Calculated volume per atom, elastic constant C13, elastic constant C12 and elastic constant C33 of crystals of four elements

This table gathers calculated values of volume per atom, elastic constant C13, elastic constant C12 and elastic constant C33 for 15 crystals of four elements. The calculations used MACE-MPA-0 and were run in MACE.

```
crystal	volume per atom (Å³)	C13 (GPa)	C12 (GPa)	C33 (GPa)
Al4NiCu2Pt (P4/mmm)	13.175	148.5	146	162
CrAlWC (P6_3mc)	12.407	139.8	145	379
AlCoRuGe (P4mm)	12.703	138.3	157	368
Al3NiCuPt (P3m1)	13.228	103.6	129	276
CuAgIrMo (P3m1)	15.182	90.5	145	229
V4GeSnC4 (P3m1)	13.389	87.2	153	169
Sr2ZrHfO6 (P4/mmm)	14.491	77.4	77	324
ScAl5Ag6O12 (P-31m)	11.948	63.0	87	433
Ag6IClO2 (P4/mmm)	19.106	53.5	57	82
LiGdSO (P4/nmm)	16.391	38.7	31	105
GaInBi2Se6 (P-6m2)	29.279	35.9	52	68
La2MoSbTe2 (P-4m2)	30.149	31.6	47	68
CaBeSeS (P3m1)	23.962	29.2	31	122
InAgAsCl (R3m)	28.910	23.9	26	64
Li3Ag2BrCl4 (R3m)	24.904	18.1	17	47
```

Among these crystals, La2MoSbTe2 has the largest volume per atom (30.149 Å³) and ScAl5Ag6O12 the smallest (11.948 Å³). As a general tendency, the elastic constant C33 is lower in crystals whose volume per atom is larger. Compare Sr2ZrHfO6 and Al4NiCu2Pt: the volume per atom is larger for Sr2ZrHfO6 (14.491 Å³ against 13.175 Å³), while the elastic constant C33 of Sr2ZrHfO6 is higher (324 GPa against 162 GPa). The mean volume per atom comes to 12.692 Å³ across the 5 crystals that contain aluminium, and to 21.576 Å³ across the others.